Calculations with r2SCAN in VASP supplied the work function, band gap and surface energy shown for the 12 films with (100) faces that contain tin in this table.

| crystal | crystal structure | film | work function (eV) | band gap (eV) | surface energy (J/m²) |
|---|---|---|---|---|---|
| La2Ni2Sn(100) | P4/mbm | 7.5 Å | 2.48 | 0.0 | 1.128 |
| CuAgAu2Sn2(100) | Immm | 7.9 Å | 4.38 | 0.0 | 0.727 |
| Ag2PdSn(100) | Pmmn | 9.4 Å | 4.63 | 0.0 | 0.825 |
| NiAg2Sn(100) | P4/nmm | 8.4 Å | 4.41 | 0.0 | 0.982 |
| Cu2SnTe3(100) | Imm2 | 8.6 Å | 5.13 | 0.0 | 0.359 |
| BaAu2Sn2(100) | P4/nmm | 7.1 Å | 3.75 | 0.0 | 0.698 |
| CdSn4Se5(100) | I4/m | 4.7 Å | 4.37 | 0.0 | 0.319 |
| SnPb2Se3(100) | Immm | 10.7 Å | 4.13 | 0.0 | 0.449 |
| SrSnP(100) | P4/nmm | 8.6 Å | 3.29 | 0.0 | 0.751 |
| Cu3Sn(100) | Pmmn | 4.3 Å | 4.60 | 0.0 | 0.990 |
| AuSn4(100) | Ccce | 6.6 Å | 4.23 | 0.0 | 0.382 |
| Si4SnC(100) | Imm2 | 5.4 Å | 5.07 | 0.0 | 1.013 |

Within this table there is no discernible connection between the work function and the surface energy. The surface energy ranges from 0.319 J/m² for CdSn4Se5(100) to 1.128 J/m² for La2Ni2Sn(100).